Substitution energy and gap between filled and empty levels of sulfur-doped crystals that contain selenium

The table covers 6 sulfur-doped crystals that contain selenium. Its columns give the substitution energy and gap between filled and empty levels, computed with PBE+D3(BJ) in the unnamed plane-wave code.

```
crystal,crystal structure,defect,substitution energy (eV),gap between filled and empty levels (eV)
GaIn3TeSe3,P3m1,"S-doped, cell of 32 atoms",-0.9,0.2
WMoSe4,P-6m2,"S-doped, cell of 24 atoms",-0.6,0.8
Ga4TeSe3,P3m1,"S-doped, cell of 32 atoms",-0.2,0.6
InSe,R3m,"S-doped, cell of 28 atoms",-0.2,0.3
In2TeSe,P1,"S-doped, cell of 32 atoms",-0.2,0.5
Ga4Te3Se,P3m1,"S-doped, cell of 32 atoms",-0.1,0.3
```

Do not look for a pattern between gap between filled and empty levels and substitution energy here. The table shows none. The largest gap between filled and empty levels belongs to S-doped WMoSe4, with 0.8 eV. The smallest gap between filled and empty levels belongs to S-doped GaIn3TeSe3, with 0.2 eV. Each defect carries no charge. The energies assume atoms are exchanged with the pure elements.